The table below lists the phonon-limited resistivity at 300 K, density of states near the Fermi level and Drude plasma energy of 10 crystals of space group F-43m, calculated with PBEsol in the unnamed plane-wave code.

```
crystal  resistivity from phonons at 300 K (μΩ cm)  DOS within 0.2 eV of the Fermi level (states/eV per atom)  Drude plasma energy (eV)
ZrZnNi4                                      34.52                                                      0.614                     2.757
Cu4AgSn                                      11.03                                                      0.387                     6.709
ZrNi4Sn                                      84.44                                                      0.955                     2.395
ZrInNi4                                      46.18                                                      0.862                     3.015
TaWMo2                                        5.33                                                      0.426                     7.097
ZrNi4Cu                                      14.86                                                      0.624                     3.702
TiNiWMo                                      48.28                                                      1.249                     4.738
TaNbRuW                                      22.88                                                      0.510                     3.717
TiCu4Ru                                      71.72                                                      1.051                     2.512
TiCu4Ag                                      58.32                                                      0.693                     3.563
```

The highest density of states near the Fermi level in the table is that of TiNiWMo, at 1.249 states/eV per atom, whereas Cu4AgSn, at 0.387 states/eV per atom, has the lowest. In general, a higher phonon-limited resistivity at 300 K is accompanied by a higher density of states near the Fermi level. An exception is ZrNi4Sn: its phonon-limited resistivity at 300 K (84.44 μΩ cm) is higher than that of TiNiWMo (48.28 μΩ cm), yet its density of states near the Fermi level (0.955 states/eV per atom) is lower than that of TiNiWMo (1.249 states/eV per atom). Averaged over the 3 crystals that contain titanium, the density of states near the Fermi level is 0.998 states/eV per atom, and over the others 0.625 states/eV per atom.